Below you will find 13 point defects in crystals that contain oxygen, together with their maximum gap near the Fermi level and maximum atomic spin moment. These numbers were calculated using Quantum ESPRESSO 7.5 and r2SCAN. These calculations start from crystal structures that had been relaxed with another method, namely PBE.

| crystal | crystal structure | defect | max. gap near the Fermi level (eV) | max. spin moment of an atom (μB) |
|---|---|---|---|---|
| ScTaSi2O8 | I-4m2 | 25% Al | 3.41 | 0.153 |
| HfTi3O8 | Cmmm | Nb-doped, cell of 24 atoms | 2.35 | 0.173 |
| TiO2 | Pbcn | 25% Nb | 2.89 | 0.270 |
| RbClO3 | R3m | Cl vacancy, cell of 34 atoms | 2.79 | 0.308 |
| LiCoO2 | R-3m | Cl-doped, cell of 28 atoms | 0.62 | 0.397 |
| KLaTi2O6 | Amm2 | 8.33% P | 0.45 | 0.428 |
| Na5ReO6 | C2/m | 20% Mg | 1.92 | 0.495 |
| BaSrTi2O6 | Amm2 | 16.7% N | 1.05 | 0.643 |
| Ba2ZrTiO6 | Fm-3m | 16.7% N | 1.30 | 0.674 |
| YAlO3 | P3m1 | 16.7% N | 1.03 | 0.706 |
| MgZn2O3 | P3m1 | 16.7% N | 0.36 | 0.737 |
| Ti3NiO6 | R3 | 16.7% N | 0.41 | 1.100 |
| Li2NbMn3O8 | C2/m | Li vacancy, cell of 27 atoms | 0.70 | 3.315 |

Broadly speaking, where the maximum atomic spin moment is larger, the maximum gap near the Fermi level is smaller. Not every pair follows this. The maximum gap near the Fermi level of Ba2ZrTiO6 with 16.7% N (1.30 eV) is larger than that of Cl-doped LiCoO2 (0.62 eV), even though Ba2ZrTiO6 with 16.7% N has a larger maximum atomic spin moment, 0.674 μB against 0.397 μB. YAlO3 with 16.7% N and KLaTi2O6 with 8.33% P form another exception: YAlO3 with 16.7% N has the larger maximum atomic spin moment (0.706 μB against 0.428 μB), yet its maximum gap near the Fermi level of 1.03 eV is larger than that of KLaTi2O6 with 8.33% P, which is 0.45 eV. The largest maximum gap near the Fermi level in this table is that of ScTaSi2O8 with 25% Al, 3.41 eV, while the smallest is that of MgZn2O3 with 16.7% N, 0.36 eV.